GPAW 26.7.0 was used with PBEsol to calculate the volume per atom, density of states near the Fermi level and Fermi velocity of the 14 crystals of space group I4/mmm tabulated below.

```
crystal  volume per atom (Å³)  DOS within 0.2 eV of the Fermi level (states/eV per atom)  mean Fermi velocity (×10⁵ m/s)
Ru2W                     14.6                                                      1.645                             2.4
Ti2W                     16.0                                                      1.704                             2.7
Cr2In                    14.1                                                      0.907                             2.8
TaNiSi2                  13.3                                                      0.746                             3.0
Cu2Rh                    12.3                                                      1.040                             3.2
Pd                       14.7                                                      1.508                             4.2
TiGe2                    15.7                                                      0.870                             4.3
RuSi2                    13.0                                                      0.616                             4.9
TaPd3                    15.0                                                      0.355                             5.3
CaMg2                    27.5                                                      0.551                             6.6
In3Pd                    20.4                                                      0.403                            10.1
Si2Pb                    20.5                                                      0.464                            10.9
Ge2Sn                    20.8                                                      0.512                            12.2
Ag                       16.8                                                      0.272                            14.0
```

The values of Fermi velocity span from 2.4 ×10⁵ m/s (Ru2W) up to 14.0 ×10⁵ m/s (Ag). Sorting the table by density of states near the Fermi level shows that the Fermi velocity is mostly lower where the density of states near the Fermi level is higher, though not in every case. Ge2Sn and TaPd3 go against this tendency. The density of states near the Fermi level of Ge2Sn is higher (0.512 states/eV per atom compared with 0.355 states/eV per atom), but its Fermi velocity, at 12.2 ×10⁵ m/s, is higher than the 5.3 ×10⁵ m/s of TaPd3.